**Crystals that contain sulfur: band gap, net spin moment per atom and density**

The following 7 crystals that contain sulfur were calculated with PBE in GPAW, and the table gives their band gap, net spin moment per atom and density. Unlike the other columns, the mean atomic mass is obtained from the formula and not computed.

| crystal | structure | band gap (eV) | net moment per atom (μB) | mean atomic mass (u) | density (g/cm³) |
|---|---|---|---|---|---|
| CrAgS2 | R3m | 0.767 | 0.750 | 56.00 | 5.04 |
| ZnNiSeS | Cm | 0.000 | 0.000 | 58.78 | 4.96 |
| SrCoSO2 | P4/mmm | 0.000 | 0.000 | 42.12 | 4.78 |
| MnCd2SeS2 | P3m1 | 0.300 | 0.833 | 70.47 | 4.55 |
| CrCuS2 | R3m | 0.385 | 0.750 | 44.92 | 4.51 |
| MnCr2S4 | spinel | 0.372 | 1.571 | 41.02 | 3.68 |
| Sc2FeS4 | spinel | 0.000 | 0.571 | 39.14 | 3.15 |

In this table the density is highest for CrAgS2 and lowest for Sc2FeS4, with values of 5.04 g/cm³ and 3.15 g/cm³. There is a tendency for the density to be higher in crystals whose mean atomic mass is higher, with some exceptions.

A counterexample is MnCd2SeS2 against CrAgS2: its mean atomic mass is higher (70.47 u against 56.00 u), but its density of 4.55 g/cm³ is lower than the 5.04 g/cm³ of CrAgS2. MnCd2SeS2 is the less dense of the two although its atoms are heavier than those of CrAgS2. The reason is its larger volume per atom, 25.7 Å³ against 18.4 Å³. Since density is mean atomic mass divided by volume per atom, this accounts for the difference.

With PBE, calculated band gaps are typically smaller than measured ones. The calculated densities are expected to be slightly low, since PBE usually gives slightly larger volumes than measured.